The band gaps given here for 8 crystals that contain caesium came from PBEsol+D3(BJ) calculations run in GPAW. Relaxed structures were taken from prior r2SCAN calculations. Mean atomic masses were taken from the formulas, not from the calculations.

```json
[
  {"crystal": "Cs2AuPI6 (P4/mmm)", "band gap (eV)": 0.00, "mean atomic mass (u)": 125.5},
  {"crystal": "Cs3HF2 (Immm)", "band gap (eV)": 3.23, "mean atomic mass (u)": 73.0},
  {"crystal": "Cs2AuPBr6 (P4/mmm)", "band gap (eV)": 0.00, "mean atomic mass (u)": 97.3},
  {"crystal": "CsKF2 (P4/mmm)", "band gap (eV)": 4.98, "mean atomic mass (u)": 52.5},
  {"crystal": "CsRb3Li2In2Cl12 (R3m)", "band gap (eV)": 3.27, "mean atomic mass (u)": 52.9},
  {"crystal": "Cs2NaLaCl6 (Fm-3m)", "band gap (eV)": 4.80, "mean atomic mass (u)": 64.0},
  {"crystal": "Cs2AuPCl6 (P4/mmm)", "band gap (eV)": 0.00, "mean atomic mass (u)": 70.6},
  {"crystal": "Cs3P2Br4Cl5 (P1)", "band gap (eV)": 1.87, "mean atomic mass (u)": 68.4}
]
```

Averaged over the 3 crystals that contain gold, the band gap was 0.00 eV. For the remaining crystals the mean was 3.63 eV. A larger band gap tended to go with a lower mean atomic mass in this table. Not every pair followed it. Cs3HF2 had a larger band gap than Cs2AuPCl6 (3.23 eV against 0.00 eV), but a mean atomic mass of 73.0 u, which was higher than the 70.6 u of Cs2AuPCl6.